Calculations with rev-vdW-DF2 in VASP 6.6.1 were carried out for 18 crystals of space group P3m1 that contain sulfur, and the resulting formation energy and lattice parameter a are tabulated below.

| crystal | formation energy (eV/atom) | a (Å) |
|---|---|---|
| Bi3Sb3Se4S2 | -0.25 | 4.1309 |
| SnTeS | -0.23 | 3.8956 |
| Sn2Se3S | -0.37 | 3.8189 |
| Pt2Sn2Se7S | -0.36 | 3.7938 |
| VGe2SbS5 | -0.47 | 3.7487 |
| TiSn2Se5S | -0.62 | 3.7278 |
| GeSn2Se4S2 | -0.31 | 3.7266 |
| Al2Ge2Se2S3 | -0.67 | 3.6968 |
| Zr3Se2S4 | -1.60 | 3.6905 |
| ZrNbSn2Se4S4 | -0.82 | 3.6833 |
| TiSn2Se2S4 | -0.72 | 3.6514 |
| Ti2Sn2SeS7 | -0.92 | 3.5720 |
| PtReSnS6 | -0.39 | 3.5446 |
| Nb2TeSe2S | -0.83 | 3.4643 |
| TiVSe3S | -0.99 | 3.4048 |
| TaReTeS3 | -0.67 | 3.3066 |
| W3SnSeS7 | -0.65 | 3.2896 |
| TiMo3Te3S5 | -0.74 | 3.2743 |

The largest lattice parameter a in the table is found for Bi3Sb3Se4S2, at 4.1309 Å, and the smallest lattice parameter a for TiMo3Te3S5, at 3.2743 Å. A tendency can be seen in the table: where the lattice parameter a is larger, the formation energy is usually higher too. An exception to this is found in Zr3Se2S4 and W3SnSeS7. The lattice parameter a of Zr3Se2S4 is larger (3.6905 Å against 3.2896 Å), yet its formation energy is lower, at -1.60 eV/atom compared with -0.65 eV/atom. If Zr3Se2S4 is compared with ZrNbSn2Se4S4, the values of lattice parameter a, 3.6905 Å and 3.6833 Å, are seen to be close, while those of formation energy, -1.60 eV/atom and -0.82 eV/atom, are not.